# Calculated bulk modulus and elastic constant C44 of crystals that contain aluminium

The table covers 11 crystals that contain aluminium. Its columns give the bulk modulus and elastic constant C44, as calculated with rigid-ion Morse in LAMMPS.

| crystal | bulk modulus (GPa) | C44 (GPa) |
|---|---|---|
| ScAl3O6 (R3) | 248.81 | 100.21 |
| Al2O3 (R-3) | 237.25 | 95.60 |
| ZnAl2O4 (spinel) | 227.46 | 128.21 |
| ScAlO3 (R3c) | 211.50 | 95.66 |
| ScZnAlO4 (R3m) | 201.19 | 78.00 |
| SrAl2SnO6 (P4/mmm) | 195.73 | 109.38 |
| Mg3Al2O6 (R3m) | 172.10 | 34.81 |
| LiAlSn2O6 (R3) | 169.96 | 56.80 |
| Mg2Sc3AlO8 (R-3m) | 169.20 | 69.07 |
| Sr3Al2O6 (I4/mmm) | 119.95 | 51.04 |
| Sr4Al6O13 (I-43m) | 77.98 | 19.83 |

ScAl3O6 has the highest bulk modulus in the table (248.81 GPa). The lowest belongs to Sr4Al6O13 (77.98 GPa). Most crystals with a higher elastic constant C44 also show a higher bulk modulus.

The tendency does not hold for SrAl2SnO6 and Al2O3. The elastic constant C44 of SrAl2SnO6 is higher: 109.38 GPa against 95.60 GPa. But its bulk modulus is lower: 195.73 GPa against 237.25 GPa. Averaged over the 3 crystals that contain strontium, the bulk modulus is 131.22 GPa. Averaged over the others, it is 204.68 GPa.